**Mean nearest-neighbour distance, density and formation energy across crystals that contain hydrogen**

For 14 crystals that contain hydrogen, the mean nearest-neighbour distance, density and formation energy given here were computed with PET-OMAD-S, using UPET. Mean atomic masses are listed for reference. They follow from the formulas rather than from the calculations.

```
crystal   structure  mean nearest-neighbour distance (Å)  density (g/cm³)  formation energy (eV/atom)  mean atomic mass (u)
Ba2HN          R-3m                                2.799            5.188                      −0.563                 72.42
CaHfH6         C2/m                                1.989            6.076                      −0.428                 28.08
ZnH4SeN2       P2_1                                1.340            3.360                      −0.343                 22.05
K4HCl3        Pm-3m                                3.081            1.871                      −1.528                 32.97
RbInH4        I-4m2                                1.969            3.052                      −0.025                 34.05
RbKH2        P4/mmm                                2.890            2.175                      −0.193                 31.65
Li4H3I        Pm-3m                                2.504            2.085                      −0.338                 19.71
V2H            C2/m                                1.777            6.128                      −0.198                 34.30
MgH2           Pnma                                1.995            1.797                      −0.147                  8.77
RbLiH2       P4/mmm                                2.664            2.073                      −0.028                 23.61
BaScGeH       P-6m2                                2.513            4.806                      −0.588                 63.98
AlH3          Fd-3m                                1.721            1.076                      −0.015                  7.50
Pb2HN          R-3m                                2.551           10.373                       0.490                107.35
CaPbH4       Pmn2_1                                2.235            5.599                      −0.088                 41.88
```

The mean atomic mass and the density move largely in step, and a higher density is found mostly among the crystals whose mean atomic mass is higher. Compare K4HCl3 with ZnH4SeN2. The former has the higher mean atomic mass, 32.97 u against 22.05 u, but its density is lower, 1.871 g/cm³ against 3.360 g/cm³. The lower density of K4HCl3 follows from its atoms taking up more room than those of ZnH4SeN2, 29.25 Å³ against 10.90 Å³ per atom, which outweighs their greater mass. Ba2HN is also an exception when set beside V2H, because its mean atomic mass of 72.42 u is higher than the 34.30 u of V2H while its density of 5.188 g/cm³ is lower than the 6.128 g/cm³ of V2H. Although the atoms of Ba2HN are heavier, it is the less dense of the two because they take up more room, with a volume per atom of 23.18 Å³ against 9.29 Å³ for V2H.